The table lists volume per atom, bulk modulus and formation energy for 9 crystals of three elements. I calculated all values with PET-OMat-S in UPET 0.3.1.

```
crystal           volume per atom (Å³)  bulk modulus (GPa)  formation energy (eV/atom)
Ti4TaC5 (R-3m)                  10.429               257.9                      −0.854
ZnCdTe2 (P3m1)                  32.886                37.4                      −0.450
ZrTiH2 (Pmm2)                   11.604               113.2                      −0.390
CdHgS2 (P3m1)                   26.592                51.3                      −0.384
Nb6AlIr (Pm-3)                  17.502               176.7                      −0.324
Al2NiCu5 (Pn-3m)                12.177               141.6                      −0.221
TiAlAg2 (Cmcm)                  16.924               104.4                      −0.091
AlCuAg (P3m1)                   15.127               107.2                      −0.018
Al2B3Sb5 (R3m)                  22.742                66.1                       0.336
```

Crystals with a larger volume per atom mostly have a lower bulk modulus. One exception: Nb6AlIr has a larger volume per atom than ZrTiH2, 17.502 Å³ against 11.604 Å³, but its bulk modulus is higher, 176.7 GPa against 113.2 GPa. The bulk modulus is highest for Ti4TaC5, with 257.9 GPa, and lowest for ZnCdTe2, with 37.4 GPa. Crystals that contain titanium (3 of them) show a mean bulk modulus of 158.5 GPa. The others show 96.7 GPa.